We calculated the density, net spin moment per atom and volume per atom of 8 crystals of four elements with PBE, using GPAW, and collected the results in the table below.

```
crystal             density (g/cm³)  net moment per atom (μB)  volume per atom (Å³)
TaFeNiPt (P4mm)              14.358                     0.862                14.184
TiNbCoRu (P4mm)               8.524                     0.396                14.648
Ba2CoMoO6 (Fm-3m)             6.509                     0.300                13.408
Sr2RuSnO6 (C2/m)              6.218                     0.200                13.112
MnHgSeS (P3m1)                5.773                     1.244                26.359
CoNi2SO6 (R3)                 5.198                     0.300                 9.723
SrCaCo2O4 (P4/mmm)            5.115                     0.515                12.563
MnZnCo2F8 (Pm)                4.322                     0.917                12.492
```

The highest density in the table was found for TaFeNiPt, at 14.358 g/cm³, and the lowest for MnZnCo2F8, at 4.322 g/cm³. The data showed a general tendency for the density to be higher where the volume per atom was larger.

Against this tendency, the volume per atom of MnHgSeS (26.359 Å³) exceeded that of TaFeNiPt (14.184 Å³), while the density of MnHgSeS, at 5.773 g/cm³, was lower than that of TaFeNiPt, at 14.358 g/cm³. The density of each crystal equals its mean atomic mass over its volume per atom. For masses in u and volumes in Å³, a factor of 1.6605 converts the result to g/cm³. Averaged over the 5 crystals that contain cobalt, the density was 5.934 g/cm³. The remaining crystals averaged 8.783 g/cm³.